Density, formation energy and mean nearest-neighbour distance of crystals of space group F-43m

We take 15 crystals of space group F-43m and compare their density, formation energy and mean nearest-neighbour distance, calculated with PBE using VASP.

| crystal | density (g/cm³) | formation energy (eV/atom) | mean nearest-neighbour distance (Å) |
|---|---|---|---|
| BaSrYTaO6 | 6.462 | -3.16 | 2.225 |
| CsRbSiF6 | 3.436 | -3.15 | 2.046 |
| Li4CoF7 | 2.493 | -2.55 | 1.855 |
| Mg4SnPbO8 | 5.458 | -2.10 | 2.057 |
| MgZnGa4O8 | 5.446 | -1.95 | 2.004 |
| SrLaCuTeO6 | 6.420 | -1.91 | 2.165 |
| SrLaAgTeO6 | 6.332 | -1.78 | 2.175 |
| CaY4CdSe8 | 4.477 | -1.71 | 2.789 |
| CaZnRh4O8 | 6.298 | -1.17 | 2.067 |
| MoSBr | 5.417 | -0.82 | 2.496 |
| Mn4AlCuSe8 | 5.232 | -0.49 | 2.459 |
| CaAu5 | 14.016 | -0.42 | 2.935 |
| SrCrPbBiSe6 | 5.988 | -0.36 | 2.729 |
| CaGa5 | 5.203 | -0.19 | 2.950 |
| AlNiAgRu | 8.670 | 0.02 | 2.636 |

Looking at mean nearest-neighbour distance, the range runs from 1.855 Å for Li4CoF7 up to 2.950 Å for CaGa5. Crystals with a larger mean nearest-neighbour distance tend to have a higher formation energy as well, though not in every case. Compare BaSrYTaO6 and MgZnGa4O8. The mean nearest-neighbour distance of BaSrYTaO6 is larger (2.225 Å against 2.004 Å), but its formation energy is lower (-3.16 eV/atom against -1.95 eV/atom). Compare CaY4CdSe8 with Mn4AlCuSe8 as well. The mean nearest-neighbour distance is larger for CaY4CdSe8, 2.789 Å against 2.459 Å, yet the formation energy of CaY4CdSe8 is lower: -1.71 eV/atom against -0.49 eV/atom for Mn4AlCuSe8. CsRbSiF6 and CaZnRh4O8 match in mean nearest-neighbour distance, 2.046 Å to 2.067 Å, yet differ clearly in formation energy, -3.15 eV/atom to -1.17 eV/atom.